# Substitution energy, distance to the site's neighbours and change in volume per atom of point defects in crystals that contain nitrogen

Here are 20 point defects in crystals that contain nitrogen, each with its substitution energy, distance to the site's neighbours and change in volume per atom. The numbers come from calculations with SevenNet-0, run in SevenNet.

```
crystal    crystal structure                                                               defect  substitution energy (eV)  mean distance to neighbours (Å)  change in volume (%)
GaAlN2                  C222  Hg-doped, −0.5% biaxial strain in the (110) plane, cell of 32 atoms                       6.5                             2.20                 2.304
TaWN2                   Pmm2                                           Sb-doped, cell of 32 atoms                       3.7                             2.54                 2.355
Hf2CN                   P2/m                                            H-doped, cell of 24 atoms                       2.9                             2.38                 0.605
AlGaIn5N7                R3m                                           Si-doped, cell of 42 atoms                       2.7                             2.53                 2.893
WN                  P6_3/mmc                                           Sb-doped, cell of 32 atoms                       2.7                             2.46                 2.381
Si3N4                 P6_3/m                                            B-doped, cell of 28 atoms                       2.3                             1.62                −2.845
TiN                rock salt                                           Ce-doped, cell of 32 atoms                       2.0                             2.28                 3.514
HfTi4N5                 R-3m                                            C-doped, cell of 40 atoms                       1.6                             2.19                 0.415
AlGaPN                  P3m1   Te-doped, −1% biaxial strain in the (0001) plane, cell of 32 atoms                       1.0                             2.63                 1.948
Zr2CN                   R-3m                                            B-doped, cell of 28 atoms                       0.7                             2.37                 0.801
Zr3Si3N8                  R3                                            B-doped, cell of 28 atoms                       0.6                             1.73                −2.565
FeN              zinc blende                                           Co-doped, cell of 32 atoms                       0.3                             1.84                 0.046
ZrHfN2                 P-6m2                                            F-doped, cell of 36 atoms                      −0.1                             2.42                 0.594
TaNb3N4                P-6m2                                            F-doped, cell of 32 atoms                      −0.7                             2.50                 2.254
NbN                  WC type                                            O-doped, cell of 36 atoms                      −0.8                             2.28                −0.088
ZrHf3N4               P4/mmm                                            O-doped, cell of 32 atoms                      −0.9                             2.35                 0.144
GaN              zinc blende                                           Si-doped, cell of 32 atoms                      −1.0                             1.80                −0.319
TaNbVN3                 P3m1                                           Hf-doped, cell of 24 atoms                      −1.0                             2.24                 0.571
Ge3N4                 P6_3/m                                            O-doped, cell of 28 atoms                      −1.4                             1.94                 0.599
Hf5C2N3                 R-3m                                            O-doped, cell of 30 atoms                      −1.5                             2.37                 0.229
```

Te-doped AlGaPN has the largest distance to the site's neighbours in the table. The smallest belongs to B-doped Si3N4. As a rule, the change in volume per atom is larger where the distance to the site's neighbours is larger. Te-doped AlGaPN and Ce-doped TiN go against this tendency. Te-doped AlGaPN has the larger distance to the site's neighbours, 2.63 Å against 2.28 Å. Yet its change in volume per atom is smaller, 1.948 % against 3.514 %. By distance to the site's neighbours, Ce-doped TiN and Hf-doped TaNbVN3 are close to twins, at 2.28 Å and 2.24 Å. By change in volume per atom, they are clearly apart, at 3.514 % and 0.571 %.

These are neutral defects. The energies take the pure elements as the source and sink of atoms.